Crystals of three elements and their longitudinal speed of sound and minimum optical phonon frequency

The longitudinal speed of sound and minimum optical phonon frequency were calculated for 8 crystals of three elements. The method is MACE-MPA-0. The program is MACE 0.3.16.

| crystal | structure | longitudinal speed of sound (km/s) | min. optical phonon at Γ (cm⁻¹) |
|---|---|---|---|
| ZnHgSe2 | Pna2_1 | 3.31 | 27.00 |
| Mg3Te2Se | Imm2 | 4.08 | 49.86 |
| Ta3Nb3Zn4 | Amm2 | 4.54 | 47.25 |
| Co3PdPt2 | P3m1 | 4.88 | 42.41 |
| IrRuO4 | Cmmm | 6.38 | 149.18 |
| HfGeO4 | Pmmm | 6.45 | 61.20 |
| Zr3HfN4 | Cmmm | 7.01 | 96.95 |
| TiNbAl4 | Amm2 | 7.52 | 171.03 |

The longitudinal speed of sound and the minimum optical phonon frequency tend to rise together. A higher longitudinal speed of sound mostly goes with a higher minimum optical phonon frequency. Co3PdPt2 is an exception. Its longitudinal speed of sound is higher than that of Mg3Te2Se (4.88 km/s against 4.08 km/s). But its minimum optical phonon frequency is lower: 42.41 cm⁻¹ against 49.86 cm⁻¹. The minimum optical phonon frequency is highest for TiNbAl4 (171.03 cm⁻¹) and lowest for ZnHgSe2 (27.00 cm⁻¹). For IrRuO4, the longitudinal speed of sound is 6.38 km/s and the minimum optical phonon frequency is 149.18 cm⁻¹. For HfGeO4, they are 6.45 km/s and 61.20 cm⁻¹. So the longitudinal speed of sound matches closely, but the minimum optical phonon frequency clearly differs.